Here are 7 single layers with their mean nearest-neighbour distance and work function. Every value was computed with optB88-vdW, and the runs were done in SIESTA.

| crystal | mean nearest-neighbour distance (Å) | work function (eV) |
|---|---|---|
| WMoTe4 | 2.79 | 4.66 |
| ZrHfSb2ICl | 2.75 | 4.68 |
| TaSe2 | 2.63 | 4.99 |
| Ti2PTe2 | 2.62 | 5.08 |
| WMoTe2S2 | 2.57 | 5.01 |
| TaS2 | 2.49 | 6.07 |
| FeClO | 2.08 | 6.66 |

The work function spans from 4.66 eV for WMoTe4 up to 6.66 eV for FeClO. There is a general tendency for a larger work function to come with a smaller mean nearest-neighbour distance, with some exceptions.

Compare Ti2PTe2 with WMoTe2S2: the work function is larger for Ti2PTe2 (5.08 eV against 5.01 eV), while the mean nearest-neighbour distance is larger (2.62 Å against 2.57 Å). For the 3 entries that contain tellurium, the mean work function comes to 4.92 eV, while the remaining crystals average 5.60 eV.